**Table of maximum atomic spin moment and density of states near the Fermi level for point defects in crystals that contain manganese**

Each row is one of 9 point defects in crystals that contain manganese. The columns hold the maximum atomic spin moment and density of states near the Fermi level. We calculated them in CP2K 2026.2 with LDA. We did not relax the structures with the same method. That step was done with PBEsol.

```json
[
  {"crystal": "Mg2MnB6", "crystal structure": "C2/m", "defect": "H interstitial, cell of 28 atoms", "max. spin moment of an atom (μB)": 2.778, "DOS within 0.4 eV of the Fermi level (states/eV per atom)": 0.28},
  {"crystal": "Mn3Te2Se", "crystal structure": "P-3m1", "defect": "Te-on-Mn antisite (next to 6 Te), cell of 24 atoms", "max. spin moment of an atom (μB)": 4.390, "DOS within 0.4 eV of the Fermi level (states/eV per atom)": 0.71},
  {"crystal": "MnB2", "crystal structure": "P6/mmm", "defect": "H interstitial, cell of 25 atoms", "max. spin moment of an atom (μB)": 2.400, "DOS within 0.4 eV of the Fermi level (states/eV per atom)": 0.28},
  {"crystal": "MnO2", "crystal structure": "rutile", "defect": "Mn vacancy, cell of 23 atoms", "max. spin moment of an atom (μB)": 2.422, "DOS within 0.4 eV of the Fermi level (states/eV per atom)": 0.48},
  {"crystal": "MnTe", "crystal structure": "NiAs type", "defect": "C interstitial, cell of 33 atoms", "max. spin moment of an atom (μB)": 4.029, "DOS within 0.4 eV of the Fermi level (states/eV per atom)": 0.83},
  {"crystal": "Na2Mn2SbAs", "crystal structure": "P4mm", "defect": "Sn-doped, cell of 24 atoms", "max. spin moment of an atom (μB)": 2.628, "DOS within 0.4 eV of the Fermi level (states/eV per atom)": 0.68},
  {"crystal": "MnCuSb", "crystal structure": "I-4m2", "defect": "Ge-doped, cell of 24 atoms", "max. spin moment of an atom (μB)": 4.183, "DOS within 0.4 eV of the Fermi level (states/eV per atom)": 0.33},
  {"crystal": "Mn3Ge", "crystal structure": "Cu3Au type", "defect": "25% Si", "max. spin moment of an atom (μB)": 1.798, "DOS within 0.4 eV of the Fermi level (states/eV per atom)": 1.10},
  {"crystal": "MnAlGe", "crystal structure": "P4/nmm", "defect": "Ge vacancy, cell of 23 atoms", "max. spin moment of an atom (μB)": 2.226, "DOS within 0.4 eV of the Fermi level (states/eV per atom)": 0.51}
]
```

Sort the crystals by the maximum atomic spin moment, and the density of states near the Fermi level shows no clear pattern.